I ran 6 crystals with the rutile structure through SIESTA at the RPBE level. The table gives their volume per atom, band gap, maximum zone-centre phonon frequency without LO shift and lattice parameter c.

```
crystal,volume per atom (Å³),band gap (eV),"max. phonon at Γ, no LO shift (cm⁻¹)",c (Å)
VF2,13.423,0.852,423,3.3354
CoF2,12.624,0.482,436,3.2885
NiF2,12.155,0.783,469,3.1784
RuO2,10.885,0.000,667,3.1385
SnO2,13.270,0.000,675,3.3008
IrO2,11.057,0.000,704,3.1970
```

IrO2 has the highest maximum zone-centre phonon frequency without LO shift, at 704 cm⁻¹. VF2 has the lowest, at 423 cm⁻¹. Crystals with a larger band gap mostly have a lower maximum zone-centre phonon frequency without LO shift. It's a tendency, not a rule. NiF2 and CoF2 go against this. NiF2 has the larger band gap of the two (0.783 eV against 0.482 eV), but its maximum zone-centre phonon frequency without LO shift is higher: 469 cm⁻¹ against 436 cm⁻¹. The mean maximum zone-centre phonon frequency without LO shift is 682 cm⁻¹ for the 3 crystals that contain oxygen. For all others it is 443 cm⁻¹.

Keep in mind that RPBE usually overestimates volumes slightly. The densities are then slightly low.